**Computed formation energy, minimum optical phonon frequency and band gap for crystals of two elements**

The table below lists the formation energy, minimum optical phonon frequency and band gap of 13 crystals of two elements, all calculated with WC in GPAW.

```json
[
  {"crystal": "LaAl6", "structure": "Pm-3m", "formation energy (eV/atom)": 0.5848, "min. optical phonon at Γ (cm⁻¹)": -95.2, "band gap (eV)": 0.000},
  {"crystal": "LaGa6", "structure": "Pm-3m", "formation energy (eV/atom)": 0.3083, "min. optical phonon at Γ (cm⁻¹)": -69.6, "band gap (eV)": 0.000},
  {"crystal": "Al3Sn", "structure": "Pm-3n", "formation energy (eV/atom)": 0.2018, "min. optical phonon at Γ (cm⁻¹)": -43.5, "band gap (eV)": 0.000},
  {"crystal": "CrSi2", "structure": "fluorite", "formation energy (eV/atom)": 0.1574, "min. optical phonon at Γ (cm⁻¹)": 248.1, "band gap (eV)": 0.000},
  {"crystal": "LaB6", "structure": "Pm-3m", "formation energy (eV/atom)": -0.5634, "min. optical phonon at Γ (cm⁻¹)": 187.2, "band gap (eV)": 0.000},
  {"crystal": "In2Ge", "structure": "antifluorite", "formation energy (eV/atom)": 0.1025, "min. optical phonon at Γ (cm⁻¹)": 99.8, "band gap (eV)": 0.000},
  {"crystal": "Na3Au", "structure": "Fm-3m", "formation energy (eV/atom)": -0.1452, "min. optical phonon at Γ (cm⁻¹)": 68.6, "band gap (eV)": 0.000},
  {"crystal": "ZrZn3", "structure": "Cu3Au type", "formation energy (eV/atom)": -0.2679, "min. optical phonon at Γ (cm⁻¹)": 110.5, "band gap (eV)": 0.000},
  {"crystal": "InN", "structure": "wurtzite", "formation energy (eV/atom)": 0.0084, "min. optical phonon at Γ (cm⁻¹)": 83.7, "band gap (eV)": 0.000},
  {"crystal": "Ag3P", "structure": "ReO3 type", "formation energy (eV/atom)": 0.2975, "min. optical phonon at Γ (cm⁻¹)": -68.9, "band gap (eV)": 1.134},
  {"crystal": "Mg3P2", "structure": "P-3m1", "formation energy (eV/atom)": -0.6757, "min. optical phonon at Γ (cm⁻¹)": 160.7, "band gap (eV)": 1.149},
  {"crystal": "GaP", "structure": "wurtzite", "formation energy (eV/atom)": -0.3785, "min. optical phonon at Γ (cm⁻¹)": 72.2, "band gap (eV)": 1.255},
  {"crystal": "SiC", "structure": "wurtzite", "formation energy (eV/atom)": -0.2555, "min. optical phonon at Γ (cm⁻¹)": 253.8, "band gap (eV)": 2.158}
]
```

Among the entries, SiC has the highest minimum optical phonon frequency at 253.8 cm⁻¹, while LaAl6 has the lowest, at -95.2 cm⁻¹. There is a general tendency for the minimum optical phonon frequency to be lower in crystals whose formation energy is higher.

The tendency does not hold for every pair. CrSi2 has the higher formation energy (0.1574 eV/atom against -0.3785 eV/atom for GaP), yet its minimum optical phonon frequency of 248.1 cm⁻¹ is higher than that of GaP, at 72.2 cm⁻¹. SiC and Mg3P2 likewise depart from the tendency, since SiC has the higher formation energy (-0.2555 eV/atom versus -0.6757 eV/atom) while its minimum optical phonon frequency of 253.8 cm⁻¹ is higher than the 160.7 cm⁻¹ found for Mg3P2.

Any phonon frequency below zero in this table is an imaginary one, and it follows that the structure in question is not stable in its present form.